Computed band gap, effective electron mass and effective hole mass for crystals that contain phosphorus

Listed here are 12 crystals that contain phosphorus with their band gap, effective electron mass and effective hole mass, calculated with r2SCAN in the unnamed code. The crystal structures had been relaxed beforehand with PBE.

```
crystal        structure  band gap (eV)  electron mass (mₑ)  hole mass (mₑ)
Al5Sb2P3             R3m          0.504               0.364             0.3
Ga2In3As2P3           Cm          0.603               0.050             0.1
OsAsP             Pmn2_1          0.877               0.768             1.0
Ga3As2P             Imm2          1.064               0.062             0.1
AlGa2In2As2P3         Cm          1.128               0.085             0.2
InPO3                R32          1.227               1.238             1.1
Al5Sb2As2P            Cm          1.278               0.363             0.3
Mg2Zn2Si4P5N3         P1          1.454               0.296             0.8
AlInP2               R3m          1.520               0.375             0.3
AlInAsP              R3m          1.534               0.107             0.2
Mg2Zn2Si4P3N5         P1          2.110               0.582             1.8
Lu2TaPO8              Cm          3.336               1.320             2.9
```

In general, a larger effective electron mass goes with a larger effective hole mass, with some exceptions. An exception is Al5Sb2P3. Its effective electron mass is larger than that of Mg2Zn2Si4P5N3 (0.364 mₑ against 0.296 mₑ), but its effective hole mass is smaller: 0.3 mₑ against 0.8 mₑ. The 3 crystals that contain gallium have a mean effective electron mass of 0.066 mₑ. The others have a mean of 0.601 mₑ. The effective electron mass is largest for Lu2TaPO8 and smallest for Ga2In3As2P3.